For 14 crystals that contain tin, the density and volume per atom were calculated with r2SCAN using VASP, and the results are collected in the table.

| crystal | structure | density (g/cm³) | volume per atom (Å³) |
|---|---|---|---|
| GeSn2Pb | P3m1 | 6.4 | 33.6 |
| MgAg2SnTe4 | I-4 | 5.4 | 33.6 |
| SnSeS | Pc | 4.1 | 30.8 |
| HfSnS4 | I-4 | 4.0 | 29.2 |
| Sn2Pb3S5 | C2/m | 6.5 | 25.8 |
| Hg2GeSnP4 | I-4 | 6.2 | 23.9 |
| SiSn | CsCl type | 5.8 | 21.0 |
| Si5Ge2Sn2C | Cm | 4.3 | 20.7 |
| Ca3Hf3Sn2C2 | P-4m2 | 7.4 | 20.7 |
| Cu2ZnSnS4 | Pmn2_1 | 4.6 | 19.8 |
| Cu2AgPd3Sn2 | Pm | 10.4 | 15.9 |
| NbW2Si5Sn | Cm | 9.0 | 14.8 |
| Ca3ZrSn2O9 | Cmmm | 4.9 | 13.4 |
| Si6GeSnC6 | R3m | 4.2 | 12.3 |

Comparing the volume per atom with the density gave no clear pattern for the crystals in the table. Density was obtained as the mean atomic mass divided by the volume per atom. With the mass in u and the volume in Å³, the quotient was multiplied by 1.6605 to give g/cm³. A mean volume per atom of 17.2 Å³ was found for the 4 crystals that contain silicon, and one of 24.7 Å³ for all others.